Computed maximum shift of a host atom and gap between filled and empty levels of point defects in crystals that contain selenium

Recorded below are the maximum shift of a host atom and gap between filled and empty levels of 10 point defects in crystals that contain selenium. Every value was calculated with PBE+D3(BJ) using GPAW.

```
crystal   crystal structure                                               defect  max. shift of a host atom (Å)  gap between filled and empty levels (eV)
WMoTeSe3               P3m1                     H interstitial, cell of 25 atoms                           0.05                                     0.000
WMoSe2S2               P3m1  Mo vacancy (next to 3 S and 3 Se), cell of 35 atoms                           0.13                                     0.000
ZrHfSe4               P-3m1                    Zr interstitial, cell of 25 atoms                           0.12                                     0.000
ZrSnSe4               P-3m1                    Li interstitial, cell of 25 atoms                           0.15                                     0.000
GaInSeS               P-6m2                   Se-on-S antisite, cell of 32 atoms                           0.04                                     0.612
Ga2SeS                P-6m2                          S vacancy, cell of 31 atoms                           0.15                                     0.347
Ga8Se7S                  P1           Ga vacancy (site 3 of 8), cell of 31 atoms                           1.26                                     0.000
HfSeS                  P3m1                          S vacancy, cell of 26 atoms                           0.32                                     0.000
Hf2Se3S               P-3m1  Hf vacancy (next to 3 S and 3 Se), cell of 35 atoms                           1.93                                     0.127
Sn3SeS5                P3m1            S vacancy (site 1 of 5), cell of 35 atoms                           0.70                                     0.567
```

Whether the maximum shift of a host atom is high or low tells little about the gap between filled and empty levels of these crystals. No crystal in the table exceeds the Hf vacancy in Hf2Se3S in maximum shift of a host atom (1.93 Å), and none falls below the Se-on-S antisite in GaInSeS (0.04 Å).